The electronic permittivity and formation energy of crystals of space group F-43m

For 11 crystals of space group F-43m, the electronic permittivity and formation energy come from calculations with PBEsol in Quantum ESPRESSO 7.5. The table collects them.

| crystal | electronic relative permittivity | formation energy (eV/atom) |
|---|---|---|
| BaCdFeH6 | 7.481 | -0.21 |
| LiTiAlPd | 23.747 | -0.60 |
| Si4GePbN8 | 6.738 | -0.61 |
| SrCaOsH6 | 4.595 | -0.65 |
| MgZnAl4Se8 | 7.660 | -0.87 |
| HfSi5N8 | 6.188 | -1.11 |
| MgZnAl4S8 | 6.137 | -1.16 |
| CsKSnCl6 | 2.975 | -1.56 |
| CsRbNaYCl6 | 2.784 | -2.19 |
| TiSiO4 | 2.595 | -2.95 |
| CsRbNaScF6 | 2.311 | -3.34 |

Of all crystals in the table, LiTiAlPd has the highest electronic permittivity and CsRbNaScF6 the lowest. Crystals with a higher formation energy mostly have a higher electronic permittivity as well. Si4GePbN8 and MgZnAl4Se8 break the tendency. With -0.61 eV/atom, Si4GePbN8 has a higher formation energy than MgZnAl4Se8, which has -0.87 eV/atom. Yet the electronic permittivity of Si4GePbN8, 6.738, is lower than that of MgZnAl4Se8, 7.660. Whether every crystal in this list can be made is not shown by these calculations. Some are known only on paper.